**Calculated lattice parameters a of crystals of space group P6_3mc that contain carbon**

For 7 crystals of space group P6_3mc that contain carbon, the table gives lattice parameters a as calculated with PET-MAD-S 1.6+D3(BJ) in UPET 0.3.1. The mean atomic mass needs no calculation beyond the formula.

\begin{tabular}{lrr}
\hline
crystal & a (Å) & mean atomic mass (u) \\
\hline
SnC & 3.56 & 65 \\
NbInC2 & 3.61 & 58 \\
HfSiC2 & 3.36 & 58 \\
GeC & 3.22 & 42 \\
ZrSiC2 & 3.39 & 36 \\
TiSiC2 & 3.23 & 25 \\
SiC & 3.07 & 20 \\
\hline
\end{tabular}

Of all entries, NbInC2 has the largest lattice parameter a (3.61 Å) and SiC the smallest (3.07 Å). Crystals with a higher mean atomic mass mostly have a larger lattice parameter a as well. One exception is SnC. Its mean atomic mass is higher than that of NbInC2, 65 u against 58 u, but its lattice parameter a is smaller, 3.56 Å against 3.61 Å. Averaged over the 4 crystals that contain silicon, the lattice parameter a is 3.26 Å, against 3.46 Å for the others.